For 9 carbon vacancies, the defect formation energy and density of states near the Fermi level were calculated at the PBEsol level using Quantum ESPRESSO 7.5. The results are collected in the following table.

```
crystal   crystal structure                                               defect  defect formation energy (eV)  DOS within 0.4 eV of the Fermi level (states/eV per atom)
Ti2C                  Fd-3m                          C vacancy, cell of 23 atoms                         3.134                                                       0.72
Zr5Al2C3               R-3m            C vacancy (site 2 of 2), cell of 29 atoms                         3.081                                                       0.44
Zr4CN                  Cmmm                          C vacancy, cell of 23 atoms                         2.461                                                       0.68
Nb3CN2                P-6m2                          C vacancy, cell of 23 atoms                         1.989                                                       0.34
Zr2Hf2C3                R3m            C vacancy (site 3 of 3), cell of 27 atoms                         1.829                                                       0.44
TiC                P6_3/mmc                          C vacancy, cell of 31 atoms                         1.679                                                       0.23
ZrHfC2               P4/nmm  C vacancy (next to 5 Hf and 1 Zr), cell of 31 atoms                         1.393                                                       0.20
Sc2CO                  R-3m                          C vacancy, cell of 27 atoms                         0.838                                                       0.18
TaSi3C4                P3m1            C vacancy (site 1 of 4), cell of 31 atoms                         0.593                                                       0.21
```

Of all entries, the C vacancy in Ti2C has the highest defect formation energy (3.134 eV) and the C vacancy in TaSi3C4 the lowest (0.593 eV). A higher density of states near the Fermi level mostly goes with a higher defect formation energy in this table. An exception: the C vacancy in Zr4CN has a higher density of states near the Fermi level than the C vacancy in Zr5Al2C3 (0.68 states/eV per atom and 0.44 states/eV per atom), but the defect formation energy of the C vacancy in Zr4CN, 2.461 eV, is lower than that of the C vacancy in Zr5Al2C3, 3.081 eV. Only neutral defects are considered, and the reference for exchanged atoms is the pure elements.